## Table of density of states near the Fermi level and defect formation energy for point defects in crystals that contain lithium

Calculations with PBE in Quantum ESPRESSO provide the density of states near the Fermi level and defect formation energy of 14 point defects in crystals that contain lithium, which are given in the table below.

```
crystal    crystal structure                                                                               defect  DOS within 0.4 eV of the Fermi level (states/eV per atom)  defect formation energy (eV)
LiHg3               P6_3/mmc                                                  Li-on-Hg antisite, cell of 24 atoms                                                       0.31                          -0.8
LiYAlSi2                Imm2                                                  Li-on-Al antisite, cell of 35 atoms                                                       0.44                           0.0
LiZn2Au              Heusler                                                  Au-on-Zn antisite, cell of 32 atoms                                                       0.26                           0.1
CaLiMg2               P4/mmm                                                  Li-on-Mg antisite, cell of 32 atoms                                                       0.62                           0.1
LiIn               CsCl type                                                  Li-on-In antisite, cell of 32 atoms                                                       0.33                           0.7
LiCu3                 I4/mmm  Cu vacancy (site 2 of 2), −0.5% biaxial strain in the (110) plane, cell of 31 atoms                                                       0.32                           0.9
Li2AuGe                F-43m                                 Li vacancy (next to 4 Au and 4 Li), cell of 31 atoms                                                       0.27                           1.1
LiPt               CsCl type                                                     N interstitial, cell of 33 atoms                                                       0.38                           2.0
LiMg2Pt                 R-3m           Mg-on-Pt antisite, +2% biaxial strain in the (111) plane, cell of 32 atoms                                                       0.36                           2.7
NaLiPt4                F-43m                                                  Pt-on-Li antisite, cell of 24 atoms                                                       0.59                           2.7
LiB2C4                  Cmmm                                                          B vacancy, cell of 27 atoms                                                       0.12                           3.1
Li2PtOsO6                R-3                                                         Li vacancy, cell of 39 atoms                                                       0.41                           3.3
KLiTi4O8               F-43m                                            O vacancy (3-fold site), cell of 27 atoms                                                       0.51                           4.3
LiInMo3O8               P3m1                                  O vacancy (next to 1 In and 2 Mo), cell of 25 atoms                                                       0.10                           5.1
```

The highest defect formation energy is found for the O vacancy in LiInMo3O8 and the lowest for the Li-on-Hg antisite in LiHg3. The density of states near the Fermi level does not follow the defect formation energy in any evident way here. Separating the 3 crystals that contain oxygen from the others gives mean defect formation energies of 4.2 eV and 1.1 eV, respectively. Only neutral defects are treated, and the exchange of atoms is taken with respect to the pure elements.